The table below lists the static permittivity, birefringence, refractive index and volume per atom of 7 crystals that contain oxygen, as calculated with PBEsol in VASP.

| crystal | structure | static relative permittivity | birefringence, extraordinary less ordinary index | long-wavelength refractive index | volume per atom (Å³) |
|---|---|---|---|---|---|
| YAgO2 | P6_3/mmc | 10.61 | −0.0846 | 2.261 | 16.135 |
| LuScO3 | P-3m1 | 24.68 | −0.0758 | 2.191 | 11.527 |
| HfSnO4 | P-42_1m | 18.16 | 0.1221 | 2.142 | 12.311 |
| MgTiB2O6 | R-3 | 15.43 | −0.2186 | 2.075 | 9.085 |
| NbPO5 | P4/nmm | 11.91 | −0.0255 | 2.047 | 12.046 |
| LiGaO2 | I4_1/amd | 20.79 | −0.0042 | 2.002 | 8.723 |
| ZrTiO4 | F-43m | 5.52 | 0.0000 | 1.676 | 27.301 |

Comparing the columns shows that a lower static permittivity mostly accompanies a larger volume per atom, even if the pattern has exceptions. The tendency does not hold for LuScO3 and MgTiB2O6. Here the crystal with the larger volume per atom is LuScO3 (11.527 Å³ against 9.085 Å³), but the static permittivity of LuScO3 (24.68) is higher than that of MgTiB2O6 (15.43). The largest volume per atom in this set belongs to ZrTiO4 (27.301 Å³), and the smallest volume per atom belongs to LiGaO2 (8.723 Å³).